We calculated the lattice parameter a, shear modulus and Debye temperature of 7 crystals of space group Pmmm that contain platinum with MACE-MPA-0, using MACE 0.3.16. The results are listed below.

```
crystal	a (Å)	shear modulus (GPa)	elastic Debye temperature (K)
Mn2PdPt	2.9698	50.6	287.2
MnFePdPt	3.5833	71.7	336.7
NbAlCoPt	3.6532	69.0	347.8
Fe3Co3Pt2	3.6580	82.6	374.8
MnFe2Ni7Pt2	3.6665	102.3	440.5
Fe3Ni5PdPt3	3.7577	87.8	379.0
MnPdPtRu	3.9173	96.0	369.5
```

The lattice parameter a ranges from 2.9698 Å for Mn2PdPt to 3.9173 Å for MnPdPtRu. Compared pair by pair, the crystal whose lattice parameter a is larger usually has the higher shear modulus too. NbAlCoPt and MnFePdPt go against this tendency. NbAlCoPt has the larger lattice parameter a (3.6532 Å against 3.5833 Å), yet its shear modulus is lower: 69.0 GPa against 71.7 GPa. The lattice parameter a hardly separates NbAlCoPt (3.6532 Å) from MnFe2Ni7Pt2 (3.6665 Å). Their shear moduli, 69.0 GPa and 102.3 GPa, are clearly apart.